We calculated the density of states near the Fermi level and work function of 7 films with (0001) faces with r2SCAN, running GPAW, and the values are set out in the table below. Relaxation of the crystal structures had been carried out earlier, with PBEsol.

| crystal | crystal structure | film | DOS within 0.2 eV of the Fermi level (states/eV per atom) | work function (eV) |
|---|---|---|---|---|
| Cu(0001) | hcp | 10.3 Å | 0.34 | 4.860 |
| Pb3Sb2(0001) | – | 15 Å, Sb at the surface | 0.60 | 4.612 |
| Cu3Sn(0001) | – | 8 Å, Sn at the surface | 0.27 | 4.528 |
| HfCu2P2(0001) | P-3m1 | 12.1 Å | 0.14 | 4.440 |
| TaGe2(0001) | P6_222 | 6.7 Å | 0.60 | 4.345 |
| Ga3Pt2(0001) | – | 10 Å, Ga at the surface | 0.17 | 4.318 |
| InAg2(0001) | – | 8 Å, Ag at the surface | 0.35 | 4.174 |

With a work function of 4.345 eV for TaGe2(0001) and 4.318 eV for Ga3Pt2(0001), the two were almost equal in this respect, yet their density of states near the Fermi level differed clearly, at 0.60 states/eV per atom against 0.17 states/eV per atom. The values of the density of states near the Fermi level were scattered without a clear pattern when set against the work function. Splitting the table into the 3 crystals that contain copper and the rest gave mean values of the density of states near the Fermi level of 0.25 states/eV per atom and 0.43 states/eV per atom, respectively.